For 10 sheets that contain fluorine we calculated the band gap and energy above the bulk with rev-vdW-DF2, using Quantum ESPRESSO 7.5. The results are collected in the table below.

```
crystal,form,band gap (eV),energy above the bulk (J/m²)
BaSnF4,2 layers,3.514,0.2
ZrSnF6,2 layers,4.137,0.5
BaSn2PbF8,single layer,4.300,0.3
AgF2,4 layers,0.000,0.5
Ni2As3P2F3,single layer,0.000,0.2
TlGeF3,2 layers,3.489,0.3
PbBrF,single layer,2.977,0.4
CaSnI2F2,single layer,2.160,0.3
SnPbNF,single layer,0.289,0.6
TlF,2 layers,3.232,0.2
```

Comparing the energy above the bulk column with the band gap column, we find no clear pattern between the two.